## Crystals of space group R3m: band gap and effective hole mass

This table gives band gap and effective hole mass for 8 crystals of space group R3m. None of these values are measured. They come from PBEsol calculations carried out in VASP.

| crystal | band gap (eV) | hole mass (mₑ) |
|---|---|---|
| Si6Ge | 0.4 | 0.209 |
| GaIn3P4 | 0.5 | 0.133 |
| Zn4PbSe5 | 0.6 | 0.421 |
| LiBiTe2 | 0.6 | 0.285 |
| YAgTeS | 1.0 | 0.234 |
| Sb3AsS3 | 1.4 | 1.046 |
| Mg3Zn2Se2S3 | 2.0 | 0.426 |
| SrZr2PbO6 | 3.6 | 1.512 |

Of all the crystals listed, SrZr2PbO6 has the largest band gap, at 3.6 eV. The smallest value belongs to Si6Ge, at 0.4 eV. The band gap and the effective hole mass tend to go together in this table: a larger band gap usually comes with a larger effective hole mass. YAgTeS and Zn4PbSe5 go against this trend. YAgTeS has the larger band gap of the two (1.0 eV against 0.6 eV), yet its effective hole mass (0.234 mₑ) is smaller than that of Zn4PbSe5 (0.421 mₑ).